Computed gap between filled and empty levels and maximum atomic spin moment for a set of point defects in crystals that contain chromium

For 7 point defects in crystals that contain chromium, we report the gap between filled and empty levels and maximum atomic spin moment as obtained from calculations with LDA, run in CP2K 2026.2. Structural relaxation was done in a separate, earlier step with PBE, and the values here were computed on the resulting structures.

| crystal | crystal structure | defect | gap between filled and empty levels (eV) | max. spin moment of an atom (μB) |
|---|---|---|---|---|
| Cr4AlCuS8 | F-43m | Cd-doped, cell of 28 atoms | 0.00 | 3.21 |
| ZnCr2S4 | spinel | Sb-doped, cell of 28 atoms | 0.00 | 3.25 |
| CrAl3O6 | R3 | Sn-doped, cell of 40 atoms | 0.00 | 3.25 |
| CrAgSe2 | R3m | F interstitial, +1% biaxial strain in the (0001) plane, cell of 29 atoms | 0.00 | 3.37 |
| CrAgTe2 | R3m | C interstitial, cell of 29 atoms | 0.04 | 3.53 |
| Cr2SiGeSe6 | – | In-doped, sheet, cell of 40 atoms | 0.39 | 3.35 |
| ScCrO3 | R3c | Sc-on-Cr antisite, cell of 40 atoms | 1.19 | 2.96 |

Among the crystals listed, the largest maximum atomic spin moment belongs to the C interstitial in CrAgTe2 (3.53 μB) and the smallest maximum atomic spin moment to the Sc-on-Cr antisite in ScCrO3 (2.96 μB). There is no evident connection between the gap between filled and empty levels and the maximum atomic spin moment of the crystals listed here.